Computed minimum optical phonon frequency and longitudinal speed of sound for crystals of space group Pmc2_1

We calculated the minimum optical phonon frequency and longitudinal speed of sound of 9 crystals of space group Pmc2_1 with PBEsol in VASP and list the results below.

| crystal | min. optical phonon at Γ (cm⁻¹) | longitudinal speed of sound (km/s) |
|---|---|---|
| AlGaPN | 102.0 | 7.4 |
| TiWO5 | 26.9 | 3.3 |
| GaInN2 | 87.9 | 6.2 |
| AlTlPN | 49.4 | 4.8 |
| B2PN | 241.8 | 12.8 |
| Na2SrCdSb2 | 44.6 | 3.3 |
| ZnBeS2 | 76.3 | 6.5 |
| AlBAsN | 93.4 | 7.5 |
| ZnBeTe2 | 46.8 | 4.2 |

Among these crystals, the minimum optical phonon frequency is highest for B2PN (241.8 cm⁻¹) and lowest for TiWO5 (26.9 cm⁻¹). Ordered by minimum optical phonon frequency, the crystals fall roughly into the same order of longitudinal speed of sound. One departure from this trend concerns AlGaPN and AlBAsN. Although the minimum optical phonon frequency of AlGaPN is higher (102.0 cm⁻¹ versus 93.4 cm⁻¹), its longitudinal speed of sound is lower (7.4 km/s versus 7.5 km/s). Averaged over the 3 crystals that contain phosphorus, the minimum optical phonon frequency is 131.1 cm⁻¹, against 62.6 cm⁻¹ for the rest.